We now look at 12 crystals that contain iridium. Their densities of states near the Fermi level, as given below, come from revPBE calculations carried out in GPAW. Before these calculations, the structures were relaxed with a different method, PBEsol. The mean atomic mass is simply worked out from the formula, so it is not a result of the calculations.

\begin{tabular}{lrrr}
\hline
crystal & structure & DOS within 0.2 eV of the Fermi level (states/eV per atom) & mean atomic mass (u) \\
\hline
Ir5Re3 & Pmm2 & 0.71 & 190 \\
CuIr2 & I4/mcm & 1.36 & 149 \\
IrRu & WC type & 0.88 & 147 \\
Ir2SiGe & Pmn2\_1 & 0.47 & 121 \\
NiCu2Ir2Ru3 & C222 & 1.20 & 109 \\
CoIrGe & P6\_3/mmc & 0.69 & 108 \\
NiIrRuGe & P4mm & 0.96 & 106 \\
IrRuSiGe & P4mm & 0.47 & 99 \\
V3Ir & Pm-3n & 0.66 & 86 \\
IrO2 & rutile & 0.48 & 75 \\
Ni2PdIrSi4 & Pm & 0.28 & 66 \\
TiIrO4 & Cmmm & 0.36 & 51 \\
\hline
\end{tabular}

The density of states near the Fermi level ranges from 0.28 states/eV per atom for Ni2PdIrSi4 up to 1.36 states/eV per atom for CuIr2. Crystals with a higher density of states near the Fermi level mostly have a higher mean atomic mass as well, although this is a tendency rather than a strict rule. Not every pair follows this. Although NiCu2Ir2Ru3 has a higher density of states near the Fermi level than Ir5Re3 (1.20 states/eV per atom against 0.71 states/eV per atom), its mean atomic mass is lower (109 u against 190 u). The mean density of states near the Fermi level is 0.41 states/eV per atom among the 3 crystals that contain silicon and 0.81 states/eV per atom among the rest.